For 12 crystals of two elements I have computed the mean nearest-neighbour distance and minimum direct gap with r2SCAN, using the unnamed plane-wave code. The results are collected in the table below.

| crystal | mean nearest-neighbour distance (Å) | minimum direct gap (eV) |
|---|---|---|
| Ag2S3 (Fdd2) | 2.2370 | 1.26 |
| TiO2 (Fd-3m) | 1.8068 | 3.79 |
| BeO (P4_2/mnm) | 1.6145 | 8.12 |
| SiO2 (Pbca) | 1.7542 | 6.87 |
| Cs2Te (P6_3/mmc) | 3.8425 | 2.25 |
| Sb2O5 (P2_1/c) | 1.9395 | 1.04 |
| TlCl (rock salt) | 3.2181 | 2.72 |
| Si3Ge5 (Pm) | 2.4022 | 0.55 |
| Li2O (Pn-3m) | 1.7915 | 3.79 |
| FeP2 (Pnnm) | 2.2388 | 0.91 |
| GeTe (wurtzite) | 2.7618 | 1.31 |
| SiO2 (P6_222) | 1.6083 | 6.49 |

The largest minimum direct gap in the table belongs to BeO and the smallest to Si3Ge5. I find that mean nearest-neighbour distance and minimum direct gap tend to move in opposite directions: where the mean nearest-neighbour distance is larger, the minimum direct gap is usually smaller. I note an exception in Cs2Te and FeP2. Although Cs2Te has a larger mean nearest-neighbour distance (3.8425 Å) than FeP2 (2.2388 Å), its minimum direct gap of 2.25 eV is larger than the 0.91 eV found for FeP2. The 6 crystals that contain oxygen have a mean minimum direct gap of 5.02 eV, the others one of 1.50 eV.